Listed are 7 crystals of three elements and their minimum direct gaps. The calculations used PBE and were carried out in VASP 6.6.1. The crystal structures were relaxed beforehand with r2SCAN. Unlike the other columns, the mean atomic mass needs no calculation. The formula fixes it.

\begin{tabular}{lrrr}
\hline
crystal & structure & minimum direct gap (eV) & mean atomic mass (u) \\
\hline
TaSbO5 & Cmmm & 0.550 & 54.67 \\
CaCd2P2 & P-3m1 & 0.870 & 65.37 \\
GaCuS2 & I-42d & 0.875 & 49.35 \\
TaNbO5 & P1 & 2.810 & 50.55 \\
ZrHfO4 & Pmmn & 4.253 & 55.62 \\
Na3YCl6 & R-3 & 5.390 & 37.06 \\
Li3TaO4 & Pmn2\_1 & 5.626 & 33.22 \\
\hline
\end{tabular}

Crystals with a larger minimum direct gap tend to have a lower mean atomic mass. Compare ZrHfO4 with GaCuS2. With 4.253 eV against 0.875 eV, ZrHfO4 has the larger minimum direct gap. Its mean atomic mass, however, is higher, at 55.62 u against 49.35 u. The minimum direct gap ranges from 0.550 eV for TaSbO5 to 5.626 eV for Li3TaO4. Compare CaCd2P2 and GaCuS2. Their minimum direct gaps nearly match at 0.870 eV and 0.875 eV, while their mean atomic masses are 65.37 u and 49.35 u.